The table below gathers 9 films with (010) faces and gives their mean nearest-neighbour distance and surface energy, all calculated with MACE-MPA-0 in MACE.

| crystal | crystal structure | film | mean nearest-neighbour distance (Å) | surface energy (J/m²) |
|---|---|---|---|---|
| GaIn3P4(010) | Cm | 6.1 Å | 2.46 | 0.6 |
| PtRhO4(010) | Cmmm | 9.7 Å | 1.99 | 0.7 |
| NiPdGe2(010) | P2_1/m | 7.1 Å | 2.39 | 1.1 |
| WSiGe(010) | Cmcm | 12.1 Å | 2.59 | 1.7 |
| Li2TiO3(010) | C2/c | 8.6 Å | 1.92 | 1.8 |
| TaNb2C3(010) | Immm | 4.4 Å | 2.14 | 1.8 |
| HfO2(010) | P2_12_12 | 5.1 Å | 1.97 | 2.1 |
| MnMo(010) | Cmmm | 8.5 Å | 2.58 | 2.6 |
| ReW3(010) | Immm | 8.9 Å | 2.68 | 3.0 |

At one end of the range stands ReW3(010), whose mean nearest-neighbour distance of 2.68 Å is the largest here. At the other end is Li2TiO3(010), with 1.92 Å. Comparing the surface energy with the mean nearest-neighbour distance reveals no obvious pattern among these crystals.